Crystals of space group I4/mmm that contain niobium: Young's modulus, volume per atom and bulk modulus

10 crystals of space group I4/mmm that contain niobium are listed below with their Young's modulus, volume per atom and bulk modulus. All values were calculated with PET-MAD-S 1.6 in UPET.

```
crystal    Young's modulus (GPa)  volume per atom (Å³)  bulk modulus (GPa)
TaNb6                      34.84                 18.22               109.7
Nb7Mo                      57.10                 17.89               114.9
Ta3Nb2                     70.72                 18.18               122.3
NbMo2                     202.08                 16.47               167.0
Nb2W3                     203.92                 16.80               177.6
Ta3NbRu4                  138.66                 15.82               200.0
TiNb2CN2                  324.79                 10.68               244.8
Ti2Nb2C3N                 435.74                 10.65               255.2
HfTa2NbC4                 395.78                 11.39               257.1
Ti2NbCN2                  400.07                 10.19               260.9
```

Where the bulk modulus is higher, the volume per atom is usually smaller. Ta3Nb2 runs against this: its bulk modulus is higher than that of Nb7Mo (122.3 GPa against 114.9 GPa), yet its volume per atom is larger (18.18 Å³ against 17.89 Å³).